## Calculated volumes per atom of crystals that contain iodine

For 12 crystals that contain iodine, the table gives the volumes per atom. These are calculated values, obtained with PET-MAD-S 1.6 in UPET. The mean atomic mass is not a result of the calculations. It follows directly from the formula of each crystal.

| crystal | structure | mean atomic mass (u) | volume per atom (Å³) |
|---|---|---|---|
| Cs2TeI3Cl3 | Fmm2 | 97.8 | 40.174 |
| Sr2IN | R-3m | 79.0 | 27.049 |
| Rb6IBr5 | C2/m | 86.6 | 36.925 |
| CsGeI3 | R3m | 117.2 | 44.158 |
| Ba2IBrF2 | P4mm | 86.6 | 27.763 |
| SICl | R-3 | 64.8 | 37.233 |
| RbK2BiI6 | Fm-3m | 113.4 | 53.706 |
| CsCdI2Br | Pmmm | 115.8 | 38.873 |
| Na3ScI6 | Fm-3m | 87.5 | 41.123 |
| SnPI | Cm | 92.2 | 31.946 |
| CaI2 | rutile | 98.0 | 42.629 |
| RbAgI2 | P-3m1 | 111.8 | 37.177 |

Crystals with a larger volume per atom mostly have a higher mean atomic mass as well. Na3ScI6 and RbAgI2 go against this. Although Na3ScI6 has the larger volume per atom of the two (41.123 Å³ and 37.177 Å³), its mean atomic mass of 87.5 u is lower than the 111.8 u of RbAgI2. The volume per atom ranges from 27.049 Å³ for Sr2IN up to 53.706 Å³ for RbK2BiI6.

Some of these crystals exist only on paper, and calculations like these do not show which of them can be made.